## Lattice parameter c, band gap and effective hole mass of crystals of space group P2_1/c

Here we collect 7 crystals of space group P2_1/c together with their lattice parameter c, band gap and effective hole mass. Every value was calculated with LAK, using VASP 6.6.1.

```
crystal  c (Å)  band gap (eV)  hole mass (mₑ)
Pb2O3     7.94          1.341             2.5
BaMgTe4   7.64          1.531             0.6
Sn2O3     7.75          1.657             1.4
CaMgTe4   7.44          1.891             0.6
Ge2O3     7.22          2.333             1.7
ZrTiO4    5.69          2.572             2.5
ZrHfO4    5.86          4.240             2.0
```

The lattice parameter c and the band gap tend to move in opposite directions: crystals with a larger lattice parameter c usually have a smaller band gap. One exception: Sn2O3 has a larger lattice parameter c than BaMgTe4 (7.75 Å against 7.64 Å), while its band gap is larger (1.657 eV against 1.531 eV). Of all the crystals in the table, Pb2O3 has the largest lattice parameter c, 7.94 Å, and ZrTiO4 the smallest, 5.69 Å. Consider the series Ge2O3 7.22 Å, Sn2O3 7.75 Å, Pb2O3 7.94 Å. Here one element is replaced by the next one down its group, and each time the lattice parameter c increases.